For 16 oxygen vacancies in crystals that contain oxygen, the table gives the gap between filled and empty levels, maximum shift of a host atom and defect formation energy as PBEsol calculations in VASP yield them.

| crystal | crystal structure | defect | gap between filled and empty levels (eV) | max. shift of a host atom (Å) | defect formation energy (eV) |
|---|---|---|---|---|---|
| Li2CdSiO4 | C2/m | O vacancy (5-fold site), −2.4% biaxial strain in the (001) plane, cell of 23 atoms | 1.29 | 0.80 | 5.3 |
| Ag2O3 | Fdd2 | O vacancy (3-fold site), cell of 29 atoms | 0.00 | 0.71 | 1.3 |
| Li3CrO4 | Pmn2_1 | O vacancy (site 3 of 3), cell of 31 atoms | 0.00 | 0.62 | 4.7 |
| AlInO3 | R3c | O vacancy, cell of 39 atoms | 1.63 | 0.40 | 4.8 |
| ZrTi3O8 | Pm | O vacancy (site 3 of 8), cell of 23 atoms | 0.03 | 0.35 | 6.3 |
| Cu2O | P4_2/nnm | O vacancy, +0.8% biaxial strain in the (001) plane, cell of 23 atoms | 0.89 | 0.33 | 1.1 |
| AlGaIn2O6 | Cm | O vacancy (site 4 of 6), cell of 29 atoms | 2.03 | 0.30 | 4.4 |
| MgZn2CdO4 | P3m1 | O vacancy (next to 3 Mg and 1 Zn), cell of 31 atoms | 0.49 | 0.29 | 5.2 |
| Mg2Zn3O5 | Imm2 | O vacancy (site 2 of 3), cell of 29 atoms | 1.65 | 0.26 | 4.8 |
| Mg2ZnO3 | P2/m | O vacancy (site 4 of 4), cell of 47 atoms | 1.93 | 0.24 | 5.7 |
| YScTa2O8 | P2 | O vacancy (next to 2 Ta and 1 Y), cell of 23 atoms | 1.11 | 0.12 | 6.0 |
| Sr2HfTiO6 | I4/m | O vacancy (4-fold site), cell of 29 atoms | 0.00 | 0.11 | 6.4 |
| Y2TaNbO8 | C2 | O vacancy (site 2 of 4), cell of 23 atoms | 0.97 | 0.09 | 6.0 |
| ScAl2InO6 | P-3m1 | O vacancy (site 1 of 3), cell of 29 atoms | 0.35 | 0.09 | 6.7 |
| CsYO2 | P6_3/mmc | O vacancy, cell of 31 atoms | 0.00 | 0.08 | 6.6 |
| MgSiO3 | C2/m | O vacancy (next to 3 Si), cell of 29 atoms | 3.01 | 0.06 | 6.4 |

The O vacancy in ZrTi3O8 and the O vacancy in MgSiO3 have nearly the same defect formation energy, 6.3 eV and 6.4 eV, but their gap between filled and empty levels differs clearly: 0.03 eV against 3.01 eV. In this set, the gap between filled and empty levels does not follow the defect formation energy in any recognizable way. Averaged over the 4 crystals that contain magnesium, the gap between filled and empty levels comes to 1.77 eV, compared with 0.69 eV for the rest.

The defect energies refer to neutral defects, with atoms exchanged with the pure elements.